Data set: product of resistivity and mean free path, Young's modulus, elastic constant C11 and density of crystals that contain iridium

Here we report the product of resistivity and mean free path, Young's modulus, elastic constant C11 and density for 8 crystals that contain iridium, all calculated with PBEsol using VASP 6.6.1.

| crystal | resistivity × mean free path (×10⁻¹⁶ Ω m²) | Young's modulus (GPa) | C11 (GPa) | density (g/cm³) |
|---|---|---|---|---|
| AlIr2W (P4/mmm) | 13.6 | 440 | 596 | 17.571 |
| CuIr (P-3m1) | 6.7 | 285 | 470 | 16.268 |
| NiIrRu2 (P-6m2) | 5.7 | 388 | 568 | 14.542 |
| NiIrGe (P4/nmm) | 10.6 | 91 | 277 | 13.721 |
| Co2NiIr (P4/mmm) | 5.3 | 331 | 366 | 13.399 |
| AlRh2Ir (P4/mmm) | 6.9 | 338 | 489 | 12.991 |
| LiGa2Ir (Heusler) | 8.1 | 118 | 158 | 10.329 |
| Al3NiAgIr (P4mm) | 14.7 | 181 | 275 | 8.884 |

AlIr2W has the highest density in the table, at 17.571 g/cm³, and Al3NiAgIr has the lowest, at 8.884 g/cm³. The elastic constant C11 and the density tend to rise together: a higher elastic constant C11 usually comes with a higher density. AlRh2Ir and NiIrGe run against this tendency: AlRh2Ir has the higher elastic constant C11 (489 GPa against 277 GPa), yet its density is lower (12.991 g/cm³ against 13.721 g/cm³). NiIrGe and Al3NiAgIr match closely in elastic constant C11 (277 GPa against 275 GPa) and still differ clearly in density (13.721 g/cm³ against 8.884 g/cm³).